Table: lattice parameter a and maximum atomic spin moment of crystals with the spinel structure

Below are the lattice parameter a and maximum atomic spin moment of 12 crystals with the spinel structure. None of these values is measured: each was calculated with PBEsol, using VASP 6.6.1.

| crystal | a (Å) | max. spin moment of an atom (μB) |
|---|---|---|
| Fe2NiS4 | 9.23 | 0.91 |
| Cr2HgS4 | 10.17 | 2.86 |
| Cr2CuS4 | 9.68 | 2.63 |
| FeAl2O4 | 8.13 | 3.45 |
| Fe2CuO4 | 8.05 | 1.33 |
| Cr2CuO4 | 8.25 | 2.57 |
| LiTi2Te4 | 11.38 | 0.41 |
| Ga2CoO4 | 8.33 | 2.53 |
| V2CuSe4 | 10.27 | 1.58 |
| AlRu2O4 | 8.33 | 0.48 |
| VCr2O4 | 8.35 | 3.00 |
| In2NiO4 | 8.90 | 1.56 |

The largest maximum atomic spin moment here is that of FeAl2O4, 3.45 μB, and the smallest is found for LiTi2Te4, 0.41 μB. For this set of crystals, the maximum atomic spin moment neither rises nor falls consistently with the lattice parameter a. For the 4 crystals that contain chromium, the mean maximum atomic spin moment comes to 2.76 μB. For all other crystals it is 1.53 μB.